For 9 crystals that contain aluminium, I calculated volume per atom, density and minimum direct gap with PBE+D2 in Quantum ESPRESSO 7.5, and the table collects them. Keep in mind that the mean atomic mass is simply worked out from the formula.

| crystal | volume per atom (Å³) | mean atomic mass (u) | density (g/cm³) | minimum direct gap (eV) |
|---|---|---|---|---|
| Al3SbAs2 (P3m1) | 24.5 | 58.76 | 3.988 | 0.796 |
| Al4TeSe2S (P3m1) | 25.2 | 53.19 | 3.509 | 1.332 |
| AlAs (wurtzite) | 22.5 | 50.95 | 3.759 | 1.801 |
| Al4As3P (P-43m) | 21.9 | 45.46 | 3.450 | 1.296 |
| Al3As2P (P3m1) | 21.7 | 43.63 | 3.341 | 2.212 |
| AlCuO2 (P6_3/mmc) | 10.1 | 30.63 | 5.035 | 2.535 |
| ScAlN2 (P4/mmm) | 10.1 | 24.99 | 4.106 | 0.739 |
| AlN (rock salt) | 8.3 | 20.49 | 4.107 | 5.634 |
| AlN (wurtzite) | 10.6 | 20.49 | 3.223 | 4.129 |

In general, a higher mean atomic mass comes with a larger volume per atom in this table. AlCuO2 goes against this: its mean atomic mass is higher than that of AlN (wurtzite) (30.63 u against 20.49 u), yet its volume per atom is smaller, 10.1 Å³ against 10.6 Å³. Of all entries, Al4TeSe2S shows the largest volume per atom, 25.2 Å³, and AlN (rock salt) the smallest, 8.3 Å³. Splitting the table, the 3 crystals that contain nitrogen average 9.7 Å³ in volume per atom, and the others 21.0 Å³.